# Calculated formation energy, volume per atom, band gap and Young's modulus of crystals of space group P3m1

The formation energy, volume per atom, band gap and Young's modulus of 7 crystals of space group P3m1 are listed below. They were computed with SIESTA 5.4.2, using LDA.

<table>
<tr><th>crystal</th><th>formation energy (eV/atom)</th><th>volume per atom (Å³)</th><th>band gap (eV)</th><th>Young's modulus (GPa)</th></tr>
<tr><td>Li4I3Cl</td><td>-1.6515</td><td>26.8</td><td>4.2</td><td>13</td></tr>
<tr><td>Hf2SeS3</td><td>-1.7082</td><td>21.2</td><td>0.3</td><td>79</td></tr>
<tr><td>Be2PI</td><td>-0.2374</td><td>19.3</td><td>1.4</td><td>69</td></tr>
<tr><td>NaLi5Bi2</td><td>-0.5443</td><td>21.4</td><td>0.5</td><td>49</td></tr>
<tr><td>MgHg2S3</td><td>-0.7000</td><td>24.2</td><td>0.3</td><td>42</td></tr>
<tr><td>Mg2BrCl3</td><td>-2.1357</td><td>21.9</td><td>4.6</td><td>38</td></tr>
<tr><td>SnTeSe</td><td>-0.2241</td><td>26.8</td><td>0.0</td><td>37</td></tr>
</table>

- The Young's modulus ranges from 13 GPa for Li4I3Cl to 79 GPa for Hf2SeS3.
- The volume per atom and the Young's modulus tend to move in opposite directions. Where the volume per atom is larger, the Young's modulus is mostly lower.
- Hf2SeS3 does not fit the pattern when set beside Be2PI. Its volume per atom is larger (21.2 Å³ against 19.3 Å³). Its Young's modulus is higher (79 GPa against 69 GPa).
- Compare Hf2SeS3 with NaLi5Bi2. Their values of volume per atom are close, at 21.2 Å³ and 21.4 Å³. Their values of Young's modulus are not: 79 GPa and 49 GPa.